**Calculated densities of states near the Fermi level for crystals of space group I4/mmm that contain carbon**

Entries: 6 crystals of space group I4/mmm that contain carbon. Columns: densities of states near the Fermi level, as calculated with PBE in Elk 10.4.9. Before these runs, all structures were relaxed using PBEsol. Only the mean atomic mass is not computed here. It is derived from the formula.

| crystal | DOS within 0.2 eV of the Fermi level (states/eV per atom) | mean atomic mass (u) |
|---|---|---|
| YNi2B2C | 0.5 | 39.99 |
| HfTi2C3 | 0.1 | 51.71 |
| Zr2HfC3 | 0.1 | 66.16 |
| Hf2TiCN2 | 0.3 | 74.15 |
| ZrHf2CN2 | 0.2 | 81.37 |
| HfTa2C3 | 0.3 | 96.07 |

In this set, the density of states near the Fermi level does not follow the mean atomic mass in any clear way.